**Formation energy and bulk modulus of crystals of space group P6_3/mmc**

Here we give the formation energy and bulk modulus of 7 crystals of space group P6_3/mmc. The values come from PBE calculations in the unnamed plane-wave code.

\begin{tabular}{lrr}
\hline
crystal & formation energy (eV/atom) & bulk modulus (GPa) \\
\hline
TiMoN2 & -0.9271 & 306 \\
InCuO2 & -1.1140 & 120 \\
GaInS3 & -0.4796 & 71 \\
GaInSe3 & -0.3764 & 54 \\
La2Pb & -0.4691 & 44 \\
MgZn3 & -0.0574 & 60 \\
GaInTe3 & -0.1014 & 39 \\
\hline
\end{tabular}

Crystals with a higher formation energy mostly have a lower bulk modulus. There are exceptions. La2Pb and MgZn3 are a counterexample. With -0.0574 eV/atom against -0.4691 eV/atom, MgZn3 has the higher formation energy. But its bulk modulus is higher: 60 GPa, against 44 GPa for La2Pb. MgZn3 has the highest formation energy in the table, -0.0574 eV/atom. InCuO2 has the lowest, -1.1140 eV/atom. In the series GaInS3 -0.4796 eV/atom, GaInSe3 -0.3764 eV/atom, GaInTe3 -0.1014 eV/atom, one element moves down its group. The formation energy rises at each step.